Calculations with r2SCAN, carried out in the unnamed code, provide the density of states near the Fermi level, Fermi velocity and c-axis product of resistivity and mean free path of the 7 crystals that contain copper listed in the table below. Structural relaxation had been carried out beforehand with PBEsol, and the resulting structures were used without further change.

| crystal | structure | DOS within 0.2 eV of the Fermi level (states/eV per atom) | mean Fermi velocity (×10⁵ m/s) | c-axis product of resistivity and mean free path (×10⁻¹⁶ Ω m²) |
|---|---|---|---|---|
| CoCu2Mo | P4mm | 0.686 | 3.4 | 20.914 |
| TiCu2Mo | P4mm | 0.984 | 2.2 | 19.865 |
| AlNiCu | I4mm | 0.432 | 6.8 | 7.899 |
| CoNiCuMo | I-4m2 | 0.724 | 3.0 | 34.969 |
| CuS | NiAs type | 0.692 | 4.7 | 5.216 |
| TiAlCu | I4mm | 0.638 | 3.3 | 9.955 |
| CuAu | P4/mmm | 0.291 | 11.8 | 8.778 |

Of the crystals in the table, CoNiCuMo has the largest c-axis product of resistivity and mean free path (34.969 ×10⁻¹⁶ Ω m²) and CuS the smallest (5.216 ×10⁻¹⁶ Ω m²). On the whole, the Fermi velocity is lower where the c-axis product of resistivity and mean free path is larger. The tendency does not hold for CuAu and CuS. The c-axis product of resistivity and mean free path is 8.778 ×10⁻¹⁶ Ω m² for CuAu and 5.216 ×10⁻¹⁶ Ω m² for CuS, but the Fermi velocity of CuAu, 11.8 ×10⁵ m/s, is higher than the 4.7 ×10⁵ m/s of CuS. Averaged over the 3 crystals that contain molybdenum, the c-axis product of resistivity and mean free path is 25.249 ×10⁻¹⁶ Ω m². For the others, the mean is 7.962 ×10⁻¹⁶ Ω m².